For 9 crystals of space group P-6m2 that contain tin I computed the mean nearest-neighbour distance and density with r2SCAN. The calculations were carried out in VASP, and the table summarizes the results.

```
crystal,mean nearest-neighbour distance (Å),density (g/cm³)
In3Pd8Sn,2.69,10.861
AlCu12Sn3,2.58,8.756
In2CdSnO6,2.08,6.673
Ga2CdSnO6,2.02,6.079
Ge3Sn,2.50,5.413
Al2CdSnO6,1.99,5.136
SiSn3,2.65,5.115
SiSn,2.49,4.494
Mg6AlSn,3.08,2.836
```

Of the crystals in the table, Mg6AlSn has the largest mean nearest-neighbour distance, 3.08 Å, and Al2CdSnO6 has the smallest, 1.99 Å. The mean nearest-neighbour distance and the density show no consistent relation across these crystals. I find a clear difference in density between In3Pd8Sn and SiSn3, 10.861 g/cm³ against 5.115 g/cm³, even though their mean nearest-neighbour distances are close at 2.69 Å and 2.65 Å.